### Films that contain oxygen: electron affinity, surface energy, band gap and mean nearest-neighbour distance

The table below lists the electron affinity, surface energy, band gap and mean nearest-neighbour distance of 10 films that contain oxygen, all of which I calculated with vdW-DF-cx in SIESTA.

\begin{tabular}{lrrrrrr}
\hline
crystal & crystal structure & film & electron affinity (eV) & surface energy (J/m²) & band gap (eV) & mean nearest-neighbour distance (Å) \\
\hline
SiGeO4(010) & Cmmm & 12.4 Å & 5.98 & 1.413 & 1.8 & 1.81 \\
Ta2O5(010) & Cmmm & 19.5 Å & 4.62 & 0.927 & 0.9 & 1.93 \\
MgO(001) & rock salt & 12.6 Å & 1.18 & 1.276 & 3.9 & 2.13 \\
Ba2SnO4(001) & I4/mmm & 13.3 Å & 1.10 & 0.729 & 2.4 & 2.27 \\
TiO2(100) & C2/m & 11.8 Å & 4.72 & 0.937 & 2.8 & 1.85 \\
HfO2(100) & P4\_2/nmc & 7.1 Å & 2.09 & 1.460 & 3.7 & 2.01 \\
Al2CuAgO4(11-20) & P-6m2 & 5.8 Å & 3.80 & 1.703 & 1.2 & 1.86 \\
TiSiO4(010) & Cmmm & 12.6 Å & 6.60 & 1.391 & 1.1 & 1.82 \\
SnO2(001) & rutile & 4.8 Å & 5.96 & 2.195 & 0.2 & 2.01 \\
GeO2(100) & P4\_32\_12 & 7.5 Å & 5.25 & 0.631 & 2.0 & 1.77 \\
\hline
\end{tabular}

I see a general tendency for the mean nearest-neighbour distance to be smaller in crystals whose electron affinity is larger. The mean nearest-neighbour distance of SnO2(001) is larger than that of Al2CuAgO4(11-20) (2.01 Å against 1.86 Å), even though SnO2(001) has the larger electron affinity (5.96 eV against 3.80 eV).

I also find the tendency broken by TiSiO4(010) and GeO2(100). The electron affinity of TiSiO4(010) is larger, 6.60 eV compared with 5.25 eV for GeO2(100), but its mean nearest-neighbour distance is larger, at 1.82 Å against 1.77 Å. No crystal here exceeds the electron affinity of TiSiO4(010), which is 6.60 eV, and none falls below that of Ba2SnO4(001), which is 1.10 eV.